## Calculated maximum atomic spin moment and maximum gap near the Fermi level of point defects in crystals that contain silicon

The entries in the table are the maximum atomic spin moment and maximum gap near the Fermi level of 12 point defects in crystals that contain silicon, computed with LDA in GPAW. Before these calculations, the structures were relaxed with a different method, r2SCAN.

| crystal | crystal structure | defect | max. spin moment of an atom (μB) | max. gap near the Fermi level (eV) |
|---|---|---|---|---|
| Na2CdSiO4 | C222_1 | In-doped, cell of 32 atoms | 0.11 | 2.07 |
| SiS2 | I-42d | Au-doped, cell of 24 atoms | 0.11 | 2.08 |
| SiC | wurtzite | C vacancy, −0.75% biaxial strain in the (0001) plane, cell of 47 atoms | 0.01 | 1.73 |
| SiGe5N8 | I-4 | Ge vacancy (site 1 of 2), cell of 27 atoms | 0.27 | 1.56 |
| Si2SnN4 | Cc | Sn vacancy, cell of 27 atoms | 0.29 | 1.44 |
| SiCO4 | P2_1 | Ga-doped, cell of 24 atoms | 0.29 | 4.89 |
| Si3Ge3N8 | C2 | In-doped, cell of 28 atoms | 0.17 | 2.34 |
| SiGeO4 | Cm | 25% B | 0.25 | 4.20 |
| SiGe2Sn3N8 | Pm | 16.7% V | 0.77 | 1.20 |
| Ge2SiN4 | I-42d | In-doped, cell of 28 atoms | 0.06 | 2.15 |
| TiSiO4 | F-43m | Si vacancy, cell of 23 atoms | 0.52 | 3.47 |
| SnSiO4 | Cmmm | Si vacancy, cell of 23 atoms | 0.36 | 2.31 |

No clear trend links the maximum gap near the Fermi level to the maximum atomic spin moment among the entries listed.